## Calculated mean nearest-neighbour distance and formation energy of crystals of space group P4mm

The table below lists the mean nearest-neighbour distance and formation energy of 14 crystals of space group P4mm, all calculated with PBEsol in VASP 6.6.1.

| crystal | mean nearest-neighbour distance (Å) | formation energy (eV/atom) |
|---|---|---|
| Th2SbIO2 | 2.68 | −2.517 |
| ScNiO3 | 1.90 | −1.919 |
| Fe2Co3Cu3 | 2.44 | 0.094 |
| Fe2Co3Cu2Pt7 | 2.62 | −0.135 |
| VWSi3Ge | 2.54 | −0.383 |
| LaSmSb2Te2 | 3.14 | −1.192 |
| CuPb2H4Cl2O4 | 1.50 | −1.078 |
| Ce2AsICl2 | 2.97 | −1.584 |
| Ti2SnPb3O9 | 2.05 | −2.095 |
| EuSnCl2O2 | 2.46 | −1.981 |
| Zn2AlAg2As | 2.64 | 0.076 |
| AlNiCuPt | 2.49 | −0.353 |
| AlAuTeSe | 2.66 | −0.231 |
| Zn3Se2 | 2.68 | −0.134 |

No clear connection between the formation energy and the mean nearest-neighbour distance can be read from these values. Of all the crystals in the table, LaSmSb2Te2 has the largest mean nearest-neighbour distance, 3.14 Å, and CuPb2H4Cl2O4 the smallest, 1.50 Å.